The values in the table are not measured but calculated: mean nearest-neighbour distance and layer spacing for 15 sheets that contain bromine, obtained with PBE+D3(BJ) in Quantum ESPRESSO 7.5.

| crystal | form | mean nearest-neighbour distance (Å) | layer spacing (Å) |
|---|---|---|---|
| MgIBr | 2 layers | 2.7749 | 6.563 |
| BiBr3 | 2 layers | 2.8866 | 6.459 |
| LiInI2Br2 | 2 layers | 2.7696 | 6.629 |
| In2PBr | 2 layers | 2.6639 | 11.101 |
| HgPBr | 2 layers | 2.3798 | 5.144 |
| Sn2BrN | 2 layers | 2.3857 | 10.922 |
| Ag4I2BrCl | 2 layers | 2.7413 | 5.818 |
| In2BrClO2 | 2 layers | 2.3023 | 8.419 |
| LaBr2 | 4 layers | 3.0365 | 6.890 |
| Zn2PBr | parallel, Br over Zn | 2.3620 | 6.817 |
| SbBr3 | 2 layers | 2.8300 | 6.446 |
| AuBr | 2 layers | 2.4988 | 6.298 |
| Mg2BrCl3 | 2 layers | 2.5350 | 6.057 |
| Cd2AsBr | turned 180°, Cd over Cd | 2.6443 | 7.506 |
| CdBr2 | 3 layers | 2.7957 | 6.328 |

Comparing the mean nearest-neighbour distance and the layer spacing column, we find no clear trend between them. The 3 crystals that contain indium have a mean layer spacing of 8.716 Å. The others have a mean of 6.771 Å.